# Elastic constant C33, shear modulus, effective electron mass and elastic constant C44 of crystals that contain tungsten

We ran rev-vdW-DF2 calculations in VASP for 13 crystals that contain tungsten and report their elastic constant C33, shear modulus, effective electron mass and elastic constant C44 in the following table.

| crystal | structure | C33 (GPa) | shear modulus (GPa) | electron mass (mₑ) | C44 (GPa) |
|---|---|---|---|---|---|
| CrWSe4 | P-6m2 | 48 | 35 | 1.42 | 16.79 |
| WMoO4 | P-6m2 | 54 | 58 | 0.65 | 10.48 |
| WMoSe2S2 | P-6m2 | 51 | 39 | 0.64 | 16.91 |
| WMo3S8 | P-6m2 | 53 | 41 | 0.62 | 17.32 |
| WMoS4 | P-6m2 | 53 | 42 | 0.58 | 17.09 |
| WMo3Te6Se2 | P-6m2 | 48 | 32 | 0.56 | 18.79 |
| WS2 | R3m | 47 | 42 | 0.56 | 16.98 |
| WS2 | P6_3/mmc | 52 | 44 | 0.53 | 17.48 |
| WMoSe4 | P-6m2 | 50 | 36 | 0.53 | 16.98 |
| W3MoTe3Se5 | P3m1 | 49 | 35 | 0.48 | 17.74 |
| WMoTe4 | P-6m2 | 47 | 32 | 0.46 | 20.81 |
| WTe2 | R3m | 41 | 29 | 0.45 | 16.94 |
| WTe2 | P6_3/mmc | 47 | 33 | 0.42 | 21.14 |

In most cases, the crystal with the higher shear modulus also has the higher elastic constant C33. Against the tendency, the elastic constant C33 of WS2 (R3m) is lower than that of W3MoTe3Se5 (47 GPa against 49 GPa), even though WS2 (R3m) has the higher shear modulus (42 GPa against 35 GPa). The series WMoO4 58 GPa, WMoS4 42 GPa, WMoSe4 36 GPa, WMoTe4 32 GPa replaces one element by the next heavier member of its group, and the shear modulus drops each time.